## Densities of states near the Fermi level for a set of crystals of three elements

The following table gathers calculated densities of states near the Fermi level for 12 crystals of three elements. The calculations were performed in Elk at the WC level. The crystal structures had previously been relaxed with PBEsol. It should be borne in mind that the mean atomic mass follows from the formula rather than from the calculations.

```
crystal,DOS within 0.2 eV of the Fermi level (states/eV per atom),mean atomic mass (u)
GeSn2Pb (Pmm2),0.2,129.3
BaAgAs (P-6m2),0.1,106.7
In3NiPd (P3m1),0.3,101.9
HfMoN2 (P-6m2),0.6,75.6
Co2NiSn (P4/mmm),1.3,73.8
Cu2AsBr (P3m1),0.3,70.5
GaIn2P3 (P-3m1),0.5,65.4
MnNi2Si (Heusler),0.7,50.1
TiMoH (Cm),0.7,48.3
ScVSi2 (Pmc2_1),0.4,38.0
YSc2N3 (P-3m1),0.0,36.8
Ti2CrSi6 (C222),0.4,35.1
```

No crystal in the table exceeds Co2NiSn in density of states near the Fermi level (1.3 states/eV per atom), and none falls below YSc2N3 (0.0 states/eV per atom). Within this table, the mean atomic mass and the density of states near the Fermi level show no clear relation to one another. Averaged over the 3 crystals that contain nickel, the density of states near the Fermi level is 0.8 states/eV per atom, compared with 0.4 states/eV per atom for the others.